For 10 crystals that contain oxygen, the density and volume per atom were calculated with PBE using the unnamed code. The results are given in the table below. Unlike the other columns, the mean atomic mass was derived from the chemical formula rather than from the calculations.

\begin{tabular}{lrrrr}
\hline
crystal & structure & density (g/cm³) & volume per atom (Å³) & mean atomic mass (u) \\
\hline
Sr4O3 & P6/mmm & 2.39 & 39.48 & 57 \\
Sr3O2 & Pm-3m & 3.84 & 25.50 & 59 \\
SnBi2O4 & spinel & 7.72 & 18.46 & 86 \\
SiO2 & Fd-3m & 1.92 & 17.30 & 20 \\
Cu5SnO2 & P-3m1 & 6.90 & 14.10 & 59 \\
InO2 & cubic Laves & 6.01 & 13.52 & 49 \\
TaTlO4 & P4/mmm & 10.72 & 11.60 & 75 \\
SnO2 & Pa-3 & 7.25 & 11.51 & 50 \\
Hf2SnO6 & P-3m1 & 9.46 & 11.15 & 64 \\
BeCdO2 & P4/nmm & 5.72 & 11.14 & 38 \\
\hline
\end{tabular}

Crystals with a higher density generally had a higher mean atomic mass, although the trend was not strict. Compared with Sr3O2, SnO2 had a higher density (7.25 g/cm³ against 3.84 g/cm³) but a lower mean atomic mass (50 u against 59 u), contrary to the trend. Despite having heavier atoms, Sr3O2 is less dense than SnO2. Its atoms occupy 25.50 Å³ each, compared with 11.51 Å³ for SnO2, and this accounts for the difference.